Table of formation energy, density and mean nearest-neighbour distance for crystals that contain germanium

For 11 crystals that contain germanium, the table gives the formation energy, density and mean nearest-neighbour distance as calculated with rev-vdW-DF2 in CP2K. The column of mean atomic mass follows from the chemical formula and was not calculated.

```
crystal	structure	mean atomic mass (u)	formation energy (eV/atom)	density (g/cm³)	mean nearest-neighbour distance (Å)
Si3Ge5	P3m1	56	0.0459	4.120	2.434
Zr4Ge3Pb4C5	P3m1	92	0.6030	6.974	2.401
GeBi3SbS7	P3m1	87	-0.4330	5.775	2.764
GeSn2Se6	P-31m	87	-0.2327	5.575	2.670
Ge2Sn2TeSe4S3	P3m1	77	-0.2124	5.243	2.662
Si3Ge4C	P3m1	48	0.3699	4.111	2.274
Si4GeSn2C5	Cm	40	0.3575	4.774	1.973
ScGe2SbTe5	R3m	106	-0.4222	5.629	2.907
Ge3N4	P6_3/m	39	-0.1248	5.074	1.858
TaSi4Ge2C3	R3m	47	0.1055	5.495	2.094
Si5Ge2C5	P3m1	29	0.8293	3.466	2.050
```

Crystals with a higher density tend to have a higher mean atomic mass as well, though not without exception. Compare Ge3N4 and Si3Ge4C: the first has the higher density, 5.074 g/cm³ against 4.111 g/cm³, but its mean atomic mass is lower, 39 u against 48 u. In Si3Ge4C the atoms weigh more on average than in Ge3N4, yet Si3Ge4C is less dense. The reason is the larger volume per atom, 19.5 Å³ as against 12.8 Å³. The 5 crystals that contain silicon have a mean density of 4.393 g/cm³, the others one of 5.712 g/cm³.